Calculated surface energy, work function and density of states near the Fermi level of films that contain gallium

For 9 films that contain gallium, we calculated surface energy, work function and density of states near the Fermi level with PBE, using CP2K 2026.2. The results are given in the following table.

```
crystal          crystal structure    film  surface energy (J/m²)  work function (eV)  DOS within 0.2 eV of the Fermi level (states/eV per atom)
Sc2Ta2GaAs(110)               F222  11.4 Å                   1.74               3.635                                                      0.597
V2Ga5(100)                  P4/mbm   4.5 Å                   1.52               4.424                                                      1.020
TaNbGa6(010)                  C2/m   7.7 Å                   1.40               4.259                                                      0.533
LaGa2(11-20)                P6/mmm  10.7 Å                   1.18               3.816                                                      0.837
ScTaGa2Si2(100)                 C2   8.9 Å                   1.07               4.346                                                      0.578
Ga4Ni3(001)                   C2/m   4.6 Å                   1.02               4.495                                                      0.688
GaSn(10-10)              NiAs type  11.5 Å                   0.43               3.944                                                      0.422
GaSe(10-10)              NiAs type   9.9 Å                   0.29               4.965                                                      0.306
GaHg(001)                    P2_13   5.7 Å                   0.16               4.283                                                      0.378
```

Of all entries, GaSe(10-10) shows the lowest density of states near the Fermi level, 0.306 states/eV per atom, and V2Ga5(100) the highest, 1.020 states/eV per atom. The surface energy and the density of states near the Fermi level tend to rise together: a higher surface energy usually comes with a higher density of states near the Fermi level. An exception is found in TaNbGa6(010) and Ga4Ni3(001). The surface energy is 1.40 J/m² for TaNbGa6(010) and 1.02 J/m² for Ga4Ni3(001), so TaNbGa6(010) has the higher surface energy, while its density of states near the Fermi level, 0.533 states/eV per atom, is lower than that of Ga4Ni3(001), 0.688 states/eV per atom. The comparison of Sc2Ta2GaAs(110) with LaGa2(11-20) also runs against the tendency. Although the surface energy of Sc2Ta2GaAs(110) is higher (1.74 J/m² against 1.18 J/m²), its density of states near the Fermi level of 0.597 states/eV per atom is lower than the 0.837 states/eV per atom found for LaGa2(11-20).